### A table of maximum zone-centre phonon frequencies without LO shift for crystals of space group R-3c

For this exercise we take 14 crystals of space group R-3c and tabulate their maximum zone-centre phonon frequencies without LO shift, values that were calculated with SevenNet-0 using SevenNet. Unlike the other columns, the mean atomic mass needs no calculation of this kind, since it follows from the formula.

| crystal | mean atomic mass (u) | max. phonon at Γ, no LO shift (cm⁻¹) |
|---|---|---|
| KBiO3 | 59 | 553.2 |
| YBO3 | 30 | 801.1 |
| Cs6I4O | 120 | 153.1 |
| YTiO3 | 37 | 583.6 |
| CuBiO3 | 64 | 451.8 |
| AlInO3 | 38 | 654.3 |
| HfPb4O6 | 100 | 569.4 |
| LaGaO3 | 51 | 653.4 |
| GaInO3 | 47 | 601.5 |
| AgAu2Sn3 | 143 | 128.7 |
| Bi2O3 | 93 | 478.2 |
| GaBiO3 | 65 | 650.6 |
| YGaO3 | 41 | 660.5 |
| In2O3 | 56 | 547.5 |

The maximum zone-centre phonon frequency without LO shift ranges from 128.7 cm⁻¹ for AgAu2Sn3 up to 801.1 cm⁻¹ for YBO3. The maximum zone-centre phonon frequency without LO shift and the mean atomic mass tend to move in opposite directions: where the maximum zone-centre phonon frequency without LO shift is higher, the mean atomic mass is usually lower. HfPb4O6 and CuBiO3 go against this tendency. HfPb4O6 has the higher maximum zone-centre phonon frequency without LO shift (569.4 cm⁻¹ against 451.8 cm⁻¹), yet its mean atomic mass is higher: 100 u against 64 u. For the 3 crystals that contain yttrium, the maximum zone-centre phonon frequency without LO shift averages 681.7 cm⁻¹, whereas the remaining crystals have a mean of 494.7 cm⁻¹.